**Electronic permittivity and Young's modulus of crystals that contain sulfur**

Each row holds one of 6 crystals that contain sulfur, together with its electronic permittivity and Young's modulus. The values come from PBE calculations run in the unnamed plane-wave code.

| crystal | structure | electronic relative permittivity | Young's modulus (GPa) |
|---|---|---|---|
| ZnBe3Te2SeS | Cm | 6.960 | 98.4 |
| ZnHgSiS4 | I-4 | 6.200 | 50.3 |
| Mg2Zn4Se5S | P3m1 | 6.072 | 57.7 |
| Mg2Al3InS8 | R-3m | 5.798 | 85.3 |
| Li3PSe2S2 | Fmm2 | 4.832 | 19.9 |
| Na3SI | Pm-3m | 3.406 | 28.7 |

As a tendency, electronic permittivity and Young's modulus rise together. Entries with a higher electronic permittivity generally show a higher Young's modulus. For ZnHgSiS4 and Mg2Al3InS8 the tendency is reversed: electronic permittivity 6.200 against 5.798, Young's modulus 50.3 GPa against 85.3 GPa, so ZnHgSiS4 has the higher electronic permittivity but the lower Young's modulus. Of all entries, ZnBe3Te2SeS has the highest Young's modulus (98.4 GPa) and Li3PSe2S2 the lowest (19.9 GPa).